# Comparing formation energy and effective electron mass across crystals that contain iodine

Below, the table shows the formation energy and effective electron mass of 7 crystals that contain iodine, as we calculate them with MS2 in GPAW. Unlike the other columns, the mean atomic mass is not a calculated result but follows from the formula.

| crystal | mean atomic mass (u) | formation energy (eV/atom) | electron mass (mₑ) |
|---|---|---|---|
| Na4HI3 (Pm-3m) | 59.21 | -1.048 | 0.438 |
| CsPbI3 (cubic perovskite) | 144.16 | -1.167 | 0.163 |
| TlPbI3 (cubic perovskite) | 158.46 | -0.554 | 0.151 |
| RbPbI3 (cubic perovskite) | 134.67 | -1.097 | 0.157 |
| Na4H3I (Pm-3m) | 27.74 | -0.357 | 0.516 |
| Na3LiI4 (P-43m) | 72.94 | -1.387 | 0.378 |
| NaPbI3 (cubic perovskite) | 122.18 | -0.815 | 0.156 |

The effective electron mass and the mean atomic mass mostly move in opposite directions: a larger effective electron mass usually comes with a lower mean atomic mass. The trend breaks for CsPbI3 and NaPbI3. Although the effective electron mass of CsPbI3 is larger (0.163 mₑ, compared with 0.156 mₑ for NaPbI3), the mean atomic mass of CsPbI3 is higher (144.16 u, compared with 122.18 u). The effective electron mass ranges from 0.151 mₑ for TlPbI3 up to 0.516 mₑ for Na4H3I.